For 6 crystals of space group Pnnm, we calculated the lattice parameter b, lattice parameter a and density. The calculations used r2SCAN+SOC and were carried out in the unnamed plane-wave code.

```
crystal,b (Å),a (Å),density (g/cm³)
NiSe2,6.009,4.8910,6.7
Hf2CN,5.510,5.4951,13.2
Ti2CN,5.166,5.1259,5.1
PtSe2,5.925,5.5275,9.3
FeTe2,6.249,5.2532,8.1
Zr2CN,5.596,5.5612,6.9
```

At the top of the lattice parameter b scale sits FeTe2, with 6.249 Å. At the bottom sits Ti2CN, with 5.166 Å. For this set of crystals, the lattice parameter b does not track the lattice parameter a. Moving one element down its group yields the series Ti2CN 5.166 Å, Zr2CN 5.596 Å, Hf2CN 5.510 Å. The lattice parameter b changes direction somewhere along it.